**Computed band gaps for crystals that contain phosphorus**

The table lists the band gaps of 14 crystals that contain phosphorus, calculated with PBE0@PBE in GPAW. Prior to these calculations, all structures were relaxed using PBEsol. Unlike the other columns, the mean atomic mass is determined by the formula alone.

| crystal | structure | band gap (eV) | mean atomic mass (u) |
|---|---|---|---|
| AlBP2 | P3m1 | 1.73 | 24.93 |
| B3AsP2 | P3m1 | 2.42 | 28.22 |
| LiCdPO4 | Pnma | 5.93 | 30.62 |
| Al4As3P | Pmm2 | 2.60 | 45.46 |
| NaPTeH2O3 | Cm | 4.70 | 28.95 |
| BPO4 | P1 | 8.49 | 17.63 |
| Al3As2P | Cc | 2.77 | 43.63 |
| K5PS4Cl2 | Amm2 | 4.67 | 35.47 |
| GaAlP2 | Pmc2_1 | 2.83 | 39.66 |
| Al5GaP3N3 | Cm | 1.72 | 28.30 |
| AlBP2 | P-4m2 | 1.94 | 24.93 |
| Sr3P2O8 | R-3m | 8.30 | 34.83 |
| Ba3B2P4 | P2_12_12_1 | 2.87 | 61.95 |
| Al5As3P2 | Cm | 2.73 | 42.16 |

In terms of band gap, BPO4 (8.49 eV) and Al5GaP3N3 (1.72 eV) mark the two ends of the range. Within this set, the band gap shows no consistent dependence on the mean atomic mass. Averaged over the 4 crystals that contain oxygen, the band gap is 6.86 eV. For the remaining crystals the mean is 2.63 eV. A close agreement in mean atomic mass between K5PS4Cl2 (35.47 u) and Sr3P2O8 (34.83 u) is not reflected in their band gap, which is 4.67 eV for K5PS4Cl2 and 8.30 eV for Sr3P2O8.